### Results for films that contain zinc: ionisation energy, band gap and electron affinity

Using LDA in CP2K, we obtain the ionisation energy, band gap and electron affinity of 8 films that contain zinc. The table below lists the results. For the structures, we rely on a prior relaxation with PBE.

| crystal | crystal structure | film | ionisation energy (eV) | band gap (eV) | electron affinity (eV) |
|---|---|---|---|---|---|
| ZnS(11-20) | R3m | 3.8 Å | 6.26 | 2.95 | 3.308 |
| MgZnSeS(11-20) | P3m1 | 6.0 Å | 6.19 | 2.49 | 3.698 |
| MgZnSe2(11-20) | R3m | 12.4 Å | 6.00 | 1.83 | 4.176 |
| Zn4TeSeS2(010) | Cm | 10.1 Å | 5.75 | 1.77 | 3.971 |
| MgZnO2(11-20) | R3m | 8.2 Å | 5.82 | 1.74 | 4.077 |
| ZnCd2SeS2(11-20) | P3m1 | 8.3 Å | 5.99 | 1.53 | 4.457 |
| ZnHg4S5(11-20) | R3m | 4.2 Å | 5.88 | 1.43 | 4.452 |
| Zn3CdO4(11-20) | P3m1 | 6.7 Å | 6.35 | 1.06 | 5.288 |

The band gap and the electron affinity largely run against each other: a larger band gap usually comes with a smaller electron affinity. An exception is MgZnSe2(11-20): its band gap of 1.83 eV is larger than that of Zn4TeSeS2(010) (1.77 eV), while its electron affinity of 4.176 eV is larger than that of Zn4TeSeS2(010) (3.971 eV). The band gap ranges from 1.06 eV for Zn3CdO4(11-20) to 2.95 eV for ZnS(11-20).